Computed lattice parameter c and minimum direct gap for crystals of space group P31m

Listed are 8 crystals of space group P31m with their lattice parameter c and minimum direct gap, each calculated with r2SCAN in GPAW.

```
crystal	c (Å)	minimum direct gap (eV)
AlIn5N6	5.594	0.61
YIn5N6	5.713	0.81
GeSn6C5	6.032	0.42
Zn6Te5S	6.929	1.64
Zn6Te5Se	6.988	1.68
Mg3Zn2CdTe6	7.373	1.85
Ca6Sb3Br2Cl	7.568	1.89
Ca6Bi3Br2Cl	7.594	1.50
```

The minimum direct gap of Ca6Sb3Br2Cl, 1.89 eV, is the largest in the table, and that of GeSn6C5, 0.42 eV, is the smallest. A larger minimum direct gap mostly goes with a larger lattice parameter c. An exception is Zn6Te5Se: its minimum direct gap is larger than that of Ca6Bi3Br2Cl (1.68 eV against 1.50 eV), yet its lattice parameter c is smaller (6.988 Å against 7.594 Å). Among the crystals, 3 contain tellurium. Their mean minimum direct gap is 1.72 eV, that of the others 1.05 eV.